The table below lists the effective electron mass and volume per atom of 8 crystals of space group P-43m, all of which were calculated with r2SCAN+D3(BJ)-ATM in the unnamed code.

| crystal | electron mass (mₑ) | volume per atom (Å³) |
|---|---|---|
| Ga3InAs4 | 0.04 | 23.8 |
| Zn3BeS4 | 0.26 | 18.0 |
| Mg3CdSe4 | 0.20 | 26.6 |
| NbCu3S4 | 1.20 | 20.2 |
| MgCd3Se4 | 0.14 | 27.8 |
| AlIn3P4 | 0.15 | 24.1 |
| In4SbP3 | 0.04 | 27.6 |
| NbCu3Se4 | 1.05 | 22.2 |

As a rule, though not without exceptions, the crystals with a larger volume per atom are those with a smaller effective electron mass. Not all crystals follow the trend, as Mg3CdSe4 and Ga3InAs4 show. The volume per atom is larger for Mg3CdSe4 (26.6 Å³ versus 23.8 Å³), but the effective electron mass of Mg3CdSe4, 0.20 mₑ, is larger than that of Ga3InAs4, 0.04 mₑ. Within the table, MgCd3Se4 has the largest volume per atom, at 27.8 Å³, while Zn3BeS4 has the smallest, at 18.0 Å³.